# Calculated density and mean nearest-neighbour distance for crystals that contain iron

Using LAMMPS 22 Jul 2025 with EAM, the density and mean nearest-neighbour distance were calculated for 15 crystals that contain iron. The table below shows what came out. Unlike the other columns, the mean atomic mass needs no calculation of this kind. We can work it out from the formula alone.

```json
[
  {"crystal": "Fe2Co", "structure": "Fmmm", "density (g/cm³)": 8.230, "mean atomic mass (u)": 57, "mean nearest-neighbour distance (Å)": 2.4590},
  {"crystal": "Fe3Ni2", "structure": "I4/mmm", "density (g/cm³)": 8.284, "mean atomic mass (u)": 57, "mean nearest-neighbour distance (Å)": 2.5213},
  {"crystal": "FeNi2", "structure": "Pmmm", "density (g/cm³)": 9.174, "mean atomic mass (u)": 58, "mean nearest-neighbour distance (Å)": 2.4396},
  {"crystal": "FeNi3", "structure": "P2/m", "density (g/cm³)": 9.128, "mean atomic mass (u)": 58, "mean nearest-neighbour distance (Å)": 2.4379},
  {"crystal": "FeCo6Ni5", "structure": "P3m1", "density (g/cm³)": 8.764, "mean atomic mass (u)": 59, "mean nearest-neighbour distance (Å)": 2.4995},
  {"crystal": "Zr2FeCu3", "structure": "R-3m", "density (g/cm³)": 8.499, "mean atomic mass (u)": 71, "mean nearest-neighbour distance (Å)": 2.5935},
  {"crystal": "FeCo6Pt", "structure": "Fm-3m", "density (g/cm³)": 11.014, "mean atomic mass (u)": 76, "mean nearest-neighbour distance (Å)": 2.5257},
  {"crystal": "Zr4Fe3Mo5", "structure": "C2/m", "density (g/cm³)": 8.518, "mean atomic mass (u)": 84, "mean nearest-neighbour distance (Å)": 2.7002},
  {"crystal": "Fe2NiPt", "structure": "I4/mmm", "density (g/cm³)": 12.878, "mean atomic mass (u)": 91, "mean nearest-neighbour distance (Å)": 2.5469},
  {"crystal": "FeCoNiPt", "structure": "P2/m", "density (g/cm³)": 13.209, "mean atomic mass (u)": 92, "mean nearest-neighbour distance (Å)": 2.5271},
  {"crystal": "Zr2FePd3", "structure": "R-3m", "density (g/cm³)": 9.248, "mean atomic mass (u)": 93, "mean nearest-neighbour distance (Å)": 2.7466},
  {"crystal": "FeAg3", "structure": "Fm-3m", "density (g/cm³)": 9.848, "mean atomic mass (u)": 95, "mean nearest-neighbour distance (Å)": 2.7492},
  {"crystal": "Fe2Ni3PdPt2", "structure": "Pmm2", "density (g/cm³)": 13.193, "mean atomic mass (u)": 98, "mean nearest-neighbour distance (Å)": 2.5536},
  {"crystal": "FeNiPdPt", "structure": "P2/m", "density (g/cm³)": 13.448, "mean atomic mass (u)": 104, "mean nearest-neighbour distance (Å)": 2.6034},
  {"crystal": "FeCuPt2", "structure": "Pmmm", "density (g/cm³)": 16.482, "mean atomic mass (u)": 127, "mean nearest-neighbour distance (Å)": 2.6172}
]
```

The crystal with the largest mean nearest-neighbour distance is FeAg3 (2.7492 Å), and the one with the smallest mean nearest-neighbour distance is FeNi3 (2.4379 Å). Comparing any two crystals in the table, the one with the larger mean nearest-neighbour distance will usually have the higher mean atomic mass too. This is a general pattern rather than a rule without exceptions. One exception is given by Zr4Fe3Mo5 and Fe2Ni3PdPt2, with values of mean nearest-neighbour distance of 2.7002 Å and 2.5536 Å and values of mean atomic mass of 84 u and 98 u. Here the crystal with the larger mean nearest-neighbour distance, Zr4Fe3Mo5, has the lower mean atomic mass.